The table lists 14 films that contain germanium together with their ionisation energy and mean nearest-neighbour distance, as calculated with PBEsol in GPAW 26.7.0.

| crystal | crystal structure | film | ionisation energy (eV) | mean nearest-neighbour distance (Å) |
|---|---|---|---|---|
| SiGeO4(110) | C222_1 | 15.0 Å | 8.309 | 1.658 |
| GeO2(0001) | P3_221 | 9.5 Å | 8.236 | 1.760 |
| MgGeO3(100) | C2/m | 18.5 Å | 7.919 | 1.822 |
| GeSnO4(010) | P2_1/c | 9.3 Å | 8.093 | 1.899 |
| NaTlGeF6(110) | F-43m | 8.8 Å | 7.547 | 1.960 |
| Si2Ge5C(11-20) | P3m1 | 3.8 Å | 4.960 | 2.190 |
| Ge5C(11-20) | P3m1 | 7.5 Å | 4.527 | 2.216 |
| ZnCu2GeSe2S2(110) | Pmn2_1 | 10.0 Å | 4.976 | 2.267 |
| AlGeP(11-20) | P3m1 | 7.8 Å | 5.151 | 2.361 |
| Ga2GeS(110) | I-42d | 4.0 Å | 5.218 | 2.382 |
| Ge4Br(0001) | – | 13 Å, H-capped, Br at the surface | 5.362 | 2.401 |
| GeS(11-20) | R3m | 22.6 Å | 4.673 | 2.472 |
| GeSnTeS(11-20) | R3m | 4.1 Å | 4.854 | 2.559 |
| GeTe(001) | rock salt | 6.4 Å | 4.705 | 2.671 |

On the whole, the ionisation energy goes down as the mean nearest-neighbour distance goes up, although some crystals may not fit the trend. Ge4Br(0001) and Si2Ge5C(11-20) go against this. The mean nearest-neighbour distance of Ge4Br(0001) is larger (2.401 Å versus 2.190 Å), but its ionisation energy, 5.362 eV, is higher than the 4.960 eV of Si2Ge5C(11-20).